For 10 crystals that contain fluorine, the table gives the maximum atomic spin moment and band gap obtained from LAK calculations in VASP 6.6.1. Before these calculations, all structures were relaxed with r2SCAN. Unlike the other columns, the mean atomic mass comes from the formula rather than from the calculations.

| crystal | structure | max. spin moment of an atom (μB) | band gap (eV) | mean atomic mass (u) |
|---|---|---|---|---|
| NaNiF3 | cubic perovskite | 1.72 | 3.676 | 27.7 |
| KNiF3 | cubic perovskite | 1.73 | 3.610 | 31.0 |
| CsNiF3 | cubic perovskite | 1.75 | 3.413 | 49.7 |
| Cs4CdNi3F12 | R-3m | 1.76 | 3.370 | 52.4 |
| K3MoF6 | Fm-3m | 2.58 | 2.138 | 32.7 |
| CrF2 | P2_1/c | 3.75 | 1.511 | 30.0 |
| FeSbO2F2 | C2/c | 4.21 | 1.174 | 41.3 |
| VCuBr2F | P2/m | 2.66 | 0.936 | 58.7 |
| MnNF | Pmn2_1 | 2.62 | 0.606 | 29.3 |
| ZrCoF6 | Fm-3m | 2.79 | 0.000 | 33.0 |

Where the maximum atomic spin moment is larger, the band gap is usually smaller. An exception is CrF2 against MnNF: CrF2 has the larger maximum atomic spin moment of the two (3.75 μB against 2.62 μB), yet its band gap of 1.511 eV is larger than that of MnNF (0.606 eV). Likewise, FeSbO2F2 has a larger maximum atomic spin moment than ZrCoF6 (4.21 μB and 2.79 μB, respectively), but the band gap of FeSbO2F2 is larger, at 1.174 eV against 0.000 eV. Averaged over the 4 crystals that contain nickel, the maximum atomic spin moment comes to 1.74 μB. For the others the mean is 3.10 μB. Of all entries, FeSbO2F2 shows the largest maximum atomic spin moment and NaNiF3 the smallest, with 4.21 μB and 1.72 μB respectively. K3MoF6 and MnNF have nearly the same maximum atomic spin moment (2.58 μB and 2.62 μB) but clearly different band gaps: 2.138 eV and 0.606 eV.